For 10 point defects in crystals that contain thallium, I calculated the distance to the site's neighbours and change in volume per atom with PET-OMat-S in UPET. The results are in the table below.

```
crystal,crystal structure,defect,mean distance to neighbours (Å),change in volume (%)
AlTlNi6N2,P4/mmm,16.7% Zn,2.0817,6.894
TlBiSe2,R-3m,"Co-doped, +2% biaxial strain in the (0001) plane, cell of 28 atoms",2.7504,-4.188
TlI,rock salt,"S-doped, cell of 32 atoms",3.0683,-2.417
ZnGaTlO4,R3m,"Au-doped, cell of 28 atoms",2.1843,2.654
Sr2TlAsI2,P-6m2,"Cd-doped, +0.75% biaxial strain in the (0001) plane, cell of 24 atoms",3.7281,1.133
InTlP2S7,C2,"As-doped, cell of 33 atoms",2.2041,1.274
GaTlAsP,Pmm2,12.5% Si,2.3749,-0.080
Hf2TlC,P6_3/mmc,25% S,2.4753,3.278
LuTlSe2,R-3m,12.5% P,2.7793,-1.978
CsTlBrCl,P4mm,"Cd-doped, cell of 32 atoms",2.5983,-1.192
```

The change in volume per atom is largest for AlTlNi6N2 with 16.7% Zn and smallest for Co-doped TlBiSe2, at 6.894 % and -4.188 %. There is a general tendency for the distance to the site's neighbours to be smaller where the change in volume per atom is larger. An exception can be seen in Cd-doped Sr2TlAsI2, whose change in volume per atom (1.133 %) is larger than that of Co-doped TlBiSe2 (-4.188 %), while its distance to the site's neighbours (3.7281 Å) is larger than that of Co-doped TlBiSe2 (2.7504 Å).